Computed maximum gap near the Fermi level and maximum atomic spin moment of nitrogen interstitials

The maximum gap near the Fermi level and maximum atomic spin moment of 10 nitrogen interstitials were determined by PBE calculations in CP2K and are presented below. The crystal structures entering these calculations had been optimized with PBEsol.

| crystal | crystal structure | defect | max. gap near the Fermi level (eV) | max. spin moment of an atom (μB) |
|---|---|---|---|---|
| Si2GeN4 | P2_1/m | N interstitial, cell of 29 atoms | 1.60 | 0.879 |
| GaN | wurtzite | N interstitial, cell of 37 atoms | 0.30 | 0.656 |
| ScAl2In3N6 | Cm | N interstitial, cell of 37 atoms | 0.50 | 0.650 |
| YAl4GaN6 | Cm | N interstitial, cell of 37 atoms | 0.95 | 0.609 |
| Mg4HfN4 | P-43m | N interstitial, cell of 37 atoms | 0.70 | 0.532 |
| Si3N4 | P31c | N interstitial, cell of 29 atoms | 2.54 | 0.526 |
| MgGeN2 | R3m | N interstitial, cell of 29 atoms | 0.25 | 0.429 |
| Sc2AlGaN4 | P3m1 | N interstitial, cell of 33 atoms | 1.18 | 0.393 |
| Sc2GaIn2N5 | R3m | N interstitial, cell of 31 atoms | 0.78 | 0.308 |
| GaAlN2 | R-3m | N interstitial, cell of 33 atoms | 1.48 | 0.245 |

The present results reveal no clear association between maximum atomic spin moment and maximum gap near the Fermi level. With maximum atomic spin moment values of 0.532 μB and 0.526 μB, the N interstitial in Mg4HfN4 and the N interstitial in Si3N4 are nearly matched, yet their maximum gap near the Fermi level is 0.70 eV and 2.54 eV, respectively.